# Calculated mean nearest-neighbour distance, minimum direct gap and surface energy of films with (010) faces

Calculations with r2SCAN in VASP have now been completed for 10 films with (010) faces, and the table presents the resulting mean nearest-neighbour distance, minimum direct gap and surface energy.

```
crystal	crystal structure	film	mean nearest-neighbour distance (Å)	minimum direct gap (eV)	surface energy (J/m²)
HfO2(010)	Pca2_1	5.0 Å	1.988	4.2	1.95
Ta2O5(010)	Cmmm	6.5 Å	1.927	3.4	0.82
Nb2O5(010)	Pmmn	12.9 Å	1.860	2.7	0.79
TlBS3(010)	P2_1/c	17.6 Å	2.162	2.3	0.09
Al4As3P(010)	Cm	9.9 Å	2.389	2.2	0.81
CuAgS(010)	Pnma	5.9 Å	2.248	2.0	0.32
YScInN3(010)	Imm2	7.0 Å	2.293	1.8	1.10
Al2In2BP5(010)	Cm	7.7 Å	2.221	1.6	0.72
Sc3AlInN5(010)	Imm2	6.7 Å	2.168	1.3	1.16
GaAlAs2(010)	Cm	6.0 Å	2.429	1.3	0.75
```

Among all entries, the mean nearest-neighbour distance is largest for GaAlAs2(010), with 2.429 Å, and smallest for Nb2O5(010), with 1.860 Å. Where the minimum direct gap is larger, the mean nearest-neighbour distance is usually smaller. This does not hold for Al4As3P(010) and Sc3AlInN5(010). The minimum direct gap is 2.2 eV for Al4As3P(010) and 1.3 eV for Sc3AlInN5(010), while the mean nearest-neighbour distance is 2.389 Å and 2.168 Å, so the mean nearest-neighbour distance of Al4As3P(010) is larger.